Table of band gap, reflectance at 589 nm and median optical transition energy for crystals of three elements

The following table contains the calculated band gap, reflectance at 589 nm and median optical transition energy for 6 crystals of three elements. All values were obtained with r2SCAN in VASP 6.6.1. These calculations were performed on structures previously relaxed with r2SCAN+rVV10.

| crystal | band gap (eV) | reflectance at 589 nm (%) | median optical transition energy (eV) |
|---|---|---|---|
| Sc2Ge2O5 (P-3m1) | 1.12 | 22.19 | 5.2 |
| Lu2Ge2O5 (P-3m1) | 0.77 | 22.19 | 5.3 |
| B2PN (Amm2) | 0.63 | 30.10 | 4.0 |
| Al2PN (Amm2) | 0.61 | 25.24 | 5.0 |
| In2Ge2O5 (P-3m1) | 0.49 | 25.84 | 4.6 |
| Ga2PN (Amm2) | 0.19 | 28.60 | 4.3 |

In most cases, a higher reflectance at 589 nm was accompanied by a lower median optical transition energy.